Crystals that contain sulfur and their calculated band gap and effective electron mass

The table below contains 15 crystals that contain sulfur, together with their band gap and effective electron mass as calculated in VASP 6.6.1 with SCAN. Calculations of this sort leave open whether all these crystals can be made. Some of them have so far existed only on paper.

```json
[
  {"crystal": "La3AgSiS7 (P6_3)", "band gap (eV)": 2.267, "electron mass (mₑ)": 0.994},
  {"crystal": "Ga2CdS4 (I-4)", "band gap (eV)": 2.685, "electron mass (mₑ)": 0.231},
  {"crystal": "BaNa2SiS4 (I-42m)", "band gap (eV)": 3.352, "electron mass (mₑ)": 0.481},
  {"crystal": "Sr4TeS3 (Pm-3m)", "band gap (eV)": 2.610, "electron mass (mₑ)": 0.394},
  {"crystal": "TiGeSn2Se4S4 (C2)", "band gap (eV)": 1.294, "electron mass (mₑ)": 0.860},
  {"crystal": "GaAgHg2S4 (Pmn2_1)", "band gap (eV)": 0.506, "electron mass (mₑ)": 0.075},
  {"crystal": "MgCo2S4 (spinel)", "band gap (eV)": 1.337, "electron mass (mₑ)": 0.779},
  {"crystal": "La6Ag2SiGeS14 (P3)", "band gap (eV)": 2.276, "electron mass (mₑ)": 0.982},
  {"crystal": "Al2CdS4 (spinel)", "band gap (eV)": 3.012, "electron mass (mₑ)": 0.438},
  {"crystal": "MgCd2S3 (Imm2)", "band gap (eV)": 2.196, "electron mass (mₑ)": 0.207},
  {"crystal": "Y2CdS4 (spinel)", "band gap (eV)": 1.546, "electron mass (mₑ)": 0.259},
  {"crystal": "ZnAlPS (R3m)", "band gap (eV)": 2.550, "electron mass (mₑ)": 0.368},
  {"crystal": "CaS (rock salt)", "band gap (eV)": 2.811, "electron mass (mₑ)": 0.420},
  {"crystal": "Sr2SeSO6 (Pm)", "band gap (eV)": 4.264, "electron mass (mₑ)": 0.942},
  {"crystal": "ZnS (wurtzite)", "band gap (eV)": 2.780, "electron mass (mₑ)": 0.198}
]
```

Knowing the band gap of a crystal in this table gives no clear indication of its effective electron mass.